## Computed density of states near the Fermi level and distance to the site's neighbours for point defects in crystals that contain palladium

Below: density of states near the Fermi level and distance to the site's neighbours for 6 point defects in crystals that contain palladium, as calculated with HSEsol in the unnamed code.

| crystal | crystal structure | defect | DOS within 0.4 eV of the Fermi level (states/eV per atom) | mean distance to neighbours (Å) |
|---|---|---|---|---|
| Pd2Si | P-62m | Ni-doped, cell of 27 atoms | 0.172 | 2.308 |
| Cu3Pd | Cu3Au type | 8.33% Au | 0.235 | 2.656 |
| TaPd3 | I4/mmm | Ti-doped, cell of 36 atoms | 0.274 | 2.750 |
| Cu2AuPd6Sn3 | Pmmm | 25% Ga | 0.318 | 2.798 |
| ScInPdPt | F-43m | Cd-doped, cell of 32 atoms | 0.378 | 2.823 |
| Pd | fcc | As-doped, cell of 27 atoms | 1.145 | 2.708 |

Crystals with a higher density of states near the Fermi level mostly had a larger distance to the site's neighbours as well. As-doped Pd and Cu2AuPd6Sn3 with 25% Ga were one exception. Although As-doped Pd had the higher density of states near the Fermi level (1.145 states/eV per atom, against 0.318 states/eV per atom for Cu2AuPd6Sn3 with 25% Ga), its distance to the site's neighbours of 2.708 Å was smaller than the 2.798 Å of Cu2AuPd6Sn3 with 25% Ga. Of the crystals in the table, As-doped Pd had the highest density of states near the Fermi level (1.145 states/eV per atom) and Ni-doped Pd2Si the lowest density of states near the Fermi level (0.172 states/eV per atom).